This table gives computed band gap on the k-point mesh and net spin moment per atom for 8 crystals that contain vanadium. The calculations used r2SCAN as implemented in VASP. Structural relaxation preceded these calculations and used PBE+U. Gaps under 0.1 eV are given as zero. The mean atomic mass follows from the composition. It is not an output of the calculations.

| crystal | mean atomic mass (u) | gap on the k-point mesh (eV) | net moment per atom (μB) |
|---|---|---|---|
| BiVO4 (I4_1/a) | 54.0 | 2.37 | 0.00 |
| Cs2VF5 (Cmcm) | 51.5 | 1.16 | 0.25 |
| VCdAgO4 (Pnma) | 47.9 | 2.26 | 0.00 |
| Sr4V2AgO9 (Fmm2) | 44.0 | 0.00 | 0.06 |
| Sr5V3Fe2O14 (P-3m1) | 38.6 | 0.00 | 0.36 |
| CaVAgO4 (Cmcm) | 37.6 | 2.19 | 0.00 |
| Rb3V2O2F7 (C2/c) | 37.4 | 1.75 | 0.14 |
| K2V3O8 (P4bm) | 27.6 | 1.25 | 0.08 |

In most cases, the crystals with a larger net spin moment per atom have a smaller band gap on the k-point mesh. Rb3V2O2F7 and Sr4V2AgO9 run against this trend. Rb3V2O2F7 has the larger net spin moment per atom (0.14 μB against 0.06 μB). Yet its band gap on the k-point mesh is larger (1.75 eV against 0.00 eV).